# Distance to the site's neighbours and change in volume per atom of point defects in crystals that contain germanium, calculated values

The table below gives the distance to the site's neighbours and change in volume per atom of 9 point defects in crystals that contain germanium, all calculated with AM05 in VASP.

\begin{tabular}{lrrrr}
\hline
crystal & crystal structure & defect & mean distance to neighbours (Å) & change in volume (\%) \\
\hline
SiGe2Sn & P3m1 & Ga-doped, cell of 36 atoms & 2.50 & -0.007 \\
SiGe & Cm & Al-doped, cell of 32 atoms & 2.45 & 0.528 \\
SiGe2 & C2/m & Sn-doped, cell of 24 atoms & 2.57 & 1.968 \\
Ge3Sn & P3m1 & 11.1\% P & 2.52 & -1.351 \\
Ge & diamond & 3.12\% N & 2.12 & -3.129 \\
Mg2Ge & antifluorite & Ca-doped, cell of 24 atoms & 2.83 & 2.521 \\
Si4Ge7Sn & P3m1 & Sb-doped, cell of 36 atoms & 2.66 & 2.334 \\
Si2GeN4 & R3m & O-doped, cell of 28 atoms & 1.95 & 1.457 \\
Si2GeSn & P-4m2 & 25\% Mg, +2\% biaxial strain in the (001) plane & 2.60 & 0.840 \\
\hline
\end{tabular}

- Crystals with a larger distance to the site's neighbours mostly have a larger change in volume per atom as well, though not without exceptions.
- Not every pair follows the tendency. Ge3Sn with 11.1% P has a larger distance to the site's neighbours than O-doped Si2GeN4 (2.52 Å against 1.95 Å), yet its change in volume per atom of -1.351 % is smaller than the 1.457 % of O-doped Si2GeN4.
- For the 6 crystals that contain silicon, the change in volume per atom averages 1.187 %. The remaining crystals average -0.653 %.